# Results for crystals of space group C2/m: band gaps

The following table gives the band gaps of 10 crystals of space group C2/m, as calculated in VASP with PBE+D3. The calculations were performed on crystal structures previously relaxed with PBEsol. The mean atomic mass is taken from the formula of each crystal and was not calculated.

\begin{tabular}{lrr}
\hline
crystal & band gap (eV) & mean atomic mass (u) \\
\hline
LiAg3Se2 & 0.00 & 81.42 \\
Al2O3 & 4.54 & 20.39 \\
MgAl5 & 0.00 & 26.54 \\
Li2CdSiO4 & 2.37 & 27.30 \\
SiGe7 & 0.25 & 67.06 \\
AgAu4 & 0.00 & 179.15 \\
Al8Sn3C3 & 0.00 & 43.43 \\
CuAu7 & 0.00 & 180.29 \\
SiGeO4 & 3.81 & 27.45 \\
Ga2O3 & 2.29 & 37.49 \\
\hline
\end{tabular}

In most cases, a larger band gap goes together with a lower mean atomic mass. Comparing SiGe7 with MgAl5 shows an exception. The band gap of SiGe7 is larger (0.25 eV against 0.00 eV), while its mean atomic mass is higher (67.06 u against 26.54 u). The mean band gap is 3.25 eV for the 4 crystals that contain oxygen, and 0.04 eV for all the others. As a rule, the band gaps obtained with PBE+D3 are somewhat smaller than those found by measurement.